We calculated the volume per atom and density for 10 crystals of space group I4_1/amd that contain oxygen and collected the results in the table below. The method was PET-MAD-S 1.6, and the program was UPET 0.3.1.

```
crystal  volume per atom (Å³)  density (g/cm³)
SrWO4                    16.9             5.49
ZrTiO4                   12.3             4.57
SnSiO4                   10.6             5.50
YVO4                     13.3             4.23
TaBO4                     8.8             8.01
TiSnO4                   12.1             5.29
HfO2                     14.0             8.29
LiNiO2                    8.0             5.08
BiVO4                    14.3             6.29
ZrSiO4                   10.9             4.63
```

- Of all the crystals, SrWO4 had the largest volume per atom (16.9 Å³), while LiNiO2 had the smallest (8.0 Å³).
- Sorting the crystals by volume per atom did not put the density in any clear order.
- To get the density, we divided the mean atomic mass in u by the volume per atom in Å³ and multiplied the result by 1.6605, which gave the density in g/cm³.